SIESTA calculations with PBEsol supplied the densities of states near the Fermi level of the 14 crystals that contain titanium tabulated below. Relaxed structures served as input, obtained beforehand with PBE. Unlike the other columns, the mean atomic mass requires no calculation beyond the formula.

```
crystal	DOS within 0.2 eV of the Fermi level (states/eV per atom)	mean atomic mass (u)
TiNbAl2Ru4 (P4/mmm)	0.57	75
LaYTi2O6 (P4/mmm)	0.41	42
Ti2N (I4_1/amd)	0.42	37
TiNbAl2Pt4 (P4/mmm)	0.86	122
Zr3TiN4 (Pm-3m)	0.40	47
LuTiNbAl (Pmm2)	1.17	86
TiNbAl6 (C2/m)	0.33	38
TiCoGe (P-62m)	0.87	60
Ti3InN4 (Pm-3m)	0.48	39
TiCo2 (cubic Laves)	1.43	55
TiPdSi2 (Pmn2_1)	0.43	53
TiSi2 (Cmcm)	0.27	35
HfTiN2 (P4/mmm)	0.41	64
HfTi3N4 (P4/mmm)	0.41	47
```

The density of states near the Fermi level and the mean atomic mass mostly rise together in this table. Ti2N runs against this tendency: its density of states near the Fermi level of 0.42 states/eV per atom is higher than that of Zr3TiN4 (0.40 states/eV per atom), yet its mean atomic mass, 37 u, is lower than the 47 u of Zr3TiN4. In the comparison of Ti3InN4 with HfTiN2, too, the tendency does not hold. With 0.48 states/eV per atom, Ti3InN4 has the higher density of states near the Fermi level of the two (HfTiN2: 0.41 states/eV per atom), yet its mean atomic mass of 39 u is lower than the 64 u found for HfTiN2. Of the crystals listed, TiCo2 has the highest density of states near the Fermi level, 1.43 states/eV per atom, and TiSi2 the lowest, 0.27 states/eV per atom. Close in density of states near the Fermi level at 0.86 states/eV per atom and 0.87 states/eV per atom, TiNbAl2Pt4 and TiCoGe stand well apart in mean atomic mass, at 122 u and 60 u.